The table holds 11 crystals that contain niobium with their density, volume per atom, Debye temperature and Poisson's ratio, all calculated with SevenNet-0 using SevenNet.

```
crystal,structure,density (g/cm³),volume per atom (Å³),elastic Debye temperature (K),Poisson's ratio
Ta2NbP3,Amm2,9.46,16.022,383,0.3034
TiNbRhMo,F-43m,8.86,15.917,240,0.4354
Ba2NbInO6,Amm2,6.28,15.284,384,0.2801
Nb2C,CdI2 type,7.64,14.325,388,0.3703
TaNbC,P3m1,11.16,14.181,338,0.3700
Hf2TiNbO8,Pmmm,7.15,12.114,478,0.3331
Zr2Hf2NbN5,R3m,9.87,11.821,444,0.3544
Ta2NbN3,P3,11.85,11.603,387,0.3735
NbC,rock salt,7.62,11.426,623,0.3008
NbGaO4,P2/c,5.68,11.038,503,0.3389
TaNbB2O8,Pmma,6.40,9.153,736,0.2640
```

The Debye temperature of TaNbB2O8, 736 K, is the highest Debye temperature here, while that of TiNbRhMo, 240 K, is the lowest Debye temperature. Crystals with a higher Debye temperature mostly have a smaller volume per atom, though not in every case. One exception is Ba2NbInO6: its Debye temperature is higher than that of TaNbC (384 K against 338 K), yet its volume per atom is larger (15.284 Å³ against 14.181 Å³). The Debye temperature hardly separates Ta2NbP3 from Ta2NbN3 (383 K against 387 K), while the volume per atom does: 16.022 Å³ against 11.603 Å³. I should keep in mind that some of these crystals are only hypothetical. The calculations say nothing about whether they can be made.